This page collects calculated volume per atom and density of states near the Fermi level for 8 crystals that contain tin. The calculations used HSE12 in the unnamed code.

| crystal | structure | volume per atom (Å³) | DOS within 0.2 eV of the Fermi level (states/eV per atom) |
|---|---|---|---|
| Nb3Sn | Pm-3n | 18.4 | 1.078 |
| Zr3Sn | Pm-3n | 22.3 | 1.044 |
| Re3Sn | Pm-3n | 15.8 | 0.777 |
| Mo3Sn | Pm-3n | 16.2 | 0.439 |
| AuSn | NiAs type | 22.9 | 0.302 |
| Fe2PtSn | F-43m | 15.2 | 0.294 |
| Ag5Sn | R32 | 18.6 | 0.235 |
| Au5Sn | R32 | 18.4 | 0.202 |

The largest volume per atom in the table belongs to AuSn, at 22.9 Å³. The smallest belongs to Fe2PtSn, at 15.2 Å³. The density of states near the Fermi level does not follow the volume per atom in any obvious way.